Data for films with (110) faces: calculated density of states near the Fermi level, mean nearest-neighbour distance and surface energy

We calculated the density of states near the Fermi level, mean nearest-neighbour distance and surface energy of 13 films with (110) faces with PBEsol. The calculations were run in GPAW 26.7.0, and the results are collected in the table below.

| crystal | crystal structure | film | DOS within 0.2 eV of the Fermi level (states/eV per atom) | mean nearest-neighbour distance (Å) | surface energy (J/m²) |
|---|---|---|---|---|---|
| Ba3Sr(110) | Fm-3m | 6.8 Å | 1.460 | 4.04 | 0.4 |
| NaPb(110) | P4/mmm | 7.1 Å | 0.679 | 3.29 | 0.4 |
| AlCu2Au(110) | Pmmm | 4.4 Å | 0.310 | 2.59 | 1.1 |
| ScTaGe4(110) | F222 | 6.6 Å | 0.448 | 2.56 | 1.6 |
| AuPt(110) | P4/mmm | 9.9 Å | 0.884 | 2.78 | 1.7 |
| ScGe(110) | Cmcm | 11.1 Å | 0.563 | 2.65 | 1.8 |
| MoB4(110) | Immm | 5.1 Å | 0.395 | 1.81 | 2.3 |
| Nb(110) | bcc | 13.9 Å | 1.369 | 2.78 | 2.3 |
| TaO2(110) | I4_1/amd | 4.3 Å | 0.353 | 1.92 | 2.3 |
| NiRu3(110) | Pmmm | 6.5 Å | 1.212 | 2.54 | 2.5 |
| CoPt(110) | P4/mmm | 7.5 Å | 1.452 | 2.54 | 2.6 |
| ScN(110) | rock salt | 7.9 Å | 0.123 | 2.14 | 3.1 |
| Ta3Co2Mo(110) | Fmm2 | 8.5 Å | 1.056 | 2.48 | 3.1 |

As a rule, crystals with a higher surface energy have a smaller mean nearest-neighbour distance, though the tendency is not strict. Nb(110) and ScTaGe4(110) show an exception. The surface energy is higher for Nb(110) (2.3 J/m², against 1.6 J/m² for ScTaGe4(110)), yet the mean nearest-neighbour distance of Nb(110) is larger: 2.78 Å against 2.56 Å.